# Crystals of space group Cmmm: net spin moments per atom

I calculated the net spin moments per atom of 10 crystals of space group Cmmm with HSE06 in VASP 6.6.1, and the results are in the table below. The crystal structures were relaxed beforehand with a different method, PBEsol. I added the mean atomic mass for comparison. It comes from the formula, not from the calculations.

| crystal | net moment per atom (μB) | mean atomic mass (u) |
|---|---|---|
| MnNF | 1.00 | 29.31 |
| FeCuCl4 | 0.83 | 43.53 |
| MnCrN2F2 | 0.83 | 28.82 |
| MgMnF4 | 0.83 | 25.87 |
| MgNiF4 | 0.33 | 26.50 |
| HfTi2CrN4 | 0.25 | 47.78 |
| CrW2S6O3 | 0.24 | 55.00 |
| HfVSe4 | 0.21 | 90.89 |
| La3Al2RuO9 | 0.04 | 47.72 |
| TaVSe2O2 | 0.00 | 70.31 |

MnNF has the largest net spin moment per atom in the table, 1.00 μB, and TaVSe2O2 the smallest, 0.00 μB. There is a general tendency for the net spin moment per atom to fall as the mean atomic mass rises, though not in every case. This does not hold for MnNF and MgMnF4. Although MnNF has a higher mean atomic mass, 29.31 u against 25.87 u, its net spin moment per atom of 1.00 μB is larger than the 0.83 μB of MgMnF4. The 3 crystals that contain manganese have a mean net spin moment per atom of 0.89 μB, the others one of 0.27 μB.